Crystals of three elements: calculated longitudinal speed of sound and elastic constant C13

For 10 crystals of three elements, the table shows the longitudinal speed of sound and elastic constant C13. These were obtained from SevenNet-l3i5 calculations in SevenNet 0.13.0.

```
crystal            longitudinal speed of sound (km/s)  C13 (GPa)
Ge2TeS3 (R-3m)                                   3.77         29
TiSn3S8 (R-3m)                                   4.08         20
Cd2HgF6 (P-3m1)                                  4.18         82
ZnCd2F6 (P-3m1)                                  4.54         86
Mg4Sb2O (I4/mmm)                                 4.69         51
BaMg4Si3 (P4/mmm)                                5.33         37
TiWC (P3m1)                                      5.62        183
Al2CoCu2 (R3m)                                   6.25        113
Zr4TaC5 (I4/mmm)                                 7.52        104
Si7GeC8 (R3m)                                   10.25         85
```

In most cases, a higher elastic constant C13 goes with a higher longitudinal speed of sound. TiWC does not fit the pattern when set beside Si7GeC8. Its elastic constant C13 is higher (183 GPa against 85 GPa). Its longitudinal speed of sound is lower (5.62 km/s against 10.25 km/s).

The elastic constant C13 averages 124 GPa over the 3 crystals that contain carbon. Over the rest it averages 60 GPa. For ZnCd2F6 and Si7GeC8, the elastic constant C13 is nearly the same, 86 GPa against 85 GPa. The longitudinal speed of sound differs clearly, 4.54 km/s against 10.25 km/s. The elastic constant C13 of TiWC is 183 GPa, the highest in the table. The elastic constant C13 of TiSn3S8 is 20 GPa, the lowest.